Calculations with LDA in Quantum ESPRESSO 7.5 give the lattice parameter b, band gap and lattice parameter c of the 9 crystals of space group Pmm2 that contain oxygen listed in the table below.

| crystal | b (Å) | band gap (eV) | c (Å) |
|---|---|---|---|
| NbAlPb2O6 | 7.734 | 1.35 | 3.94 |
| LaNbPb2O6 | 7.871 | 1.66 | 5.33 |
| Ta2O5 | 7.198 | 2.06 | 6.12 |
| ZrHfPb2O6 | 8.151 | 2.13 | 4.18 |
| ZrTiPb2O6 | 7.874 | 2.22 | 4.21 |
| ScNbPb2O6 | 7.996 | 2.27 | 4.16 |
| BaSrHfTiO6 | 5.636 | 2.54 | 4.07 |
| Zr3TiO8 | 7.019 | 2.71 | 5.11 |
| BaZr2PbO6 | 8.250 | 3.38 | 4.16 |

The lattice parameter b spans a range from 5.636 Å for BaSrHfTiO6 up to 8.250 Å for BaZr2PbO6. If one sorts the table by lattice parameter c, the lattice parameter b shows no clear pattern along the list. It is useful to split the table. The 6 crystals that contain lead average 7.979 Å in lattice parameter b, while the others average 6.618 Å.